## Distance to the site's neighbours and change in volume per atom for a set of point defects in crystals that contain molybdenum

Below are 9 point defects in crystals that contain molybdenum with their distance to the site's neighbours and change in volume per atom. Each value was calculated in the unnamed plane-wave code with r2SCAN+D3(BJ).

| crystal | crystal structure | defect | mean distance to neighbours (Å) | change in volume (%) |
|---|---|---|---|---|
| GaMo2C | P6_3/mmc | Cd-doped, cell of 32 atoms | 2.942 | 1.0 |
| Mo | bcc | Zr-doped, cell of 32 atoms | 2.779 | 1.0 |
| MoSe2 | P6_3/mmc | 5.56% Ca | 2.732 | 1.8 |
| Mo4Te3S5 | P3m1 | Ta-doped, cell of 48 atoms | 2.731 | 0.0 |
| MoTe2 | P2_1/m | 12.5% As | 2.634 | −3.3 |
| Mo4Se3S5 | P3m1 | 20% As | 2.560 | −0.1 |
| NbW2MoS8 | Pmm2 | As-doped, cell of 48 atoms | 2.535 | 0.2 |
| NbMo3S8 | Pmm2 | 6.25% P | 2.409 | −0.5 |
| WMo3Se3S5 | Pm | Fe-doped, cell of 24 atoms | 2.377 | −0.3 |

Sorting by change in volume per atom roughly sorts by distance to the site's neighbours too. Crystals with a larger change in volume per atom mostly have a larger distance to the site's neighbours. Compare As-doped NbW2MoS8 and MoTe2 with 12.5% As. As-doped NbW2MoS8 has the larger change in volume per atom, 0.2 % against −3.3 %. But its distance to the site's neighbours is smaller, 2.535 Å against 2.634 Å. Cd-doped GaMo2C has the largest distance to the site's neighbours in the table, 2.942 Å. Fe-doped WMo3Se3S5 has the smallest distance to the site's neighbours, 2.377 Å.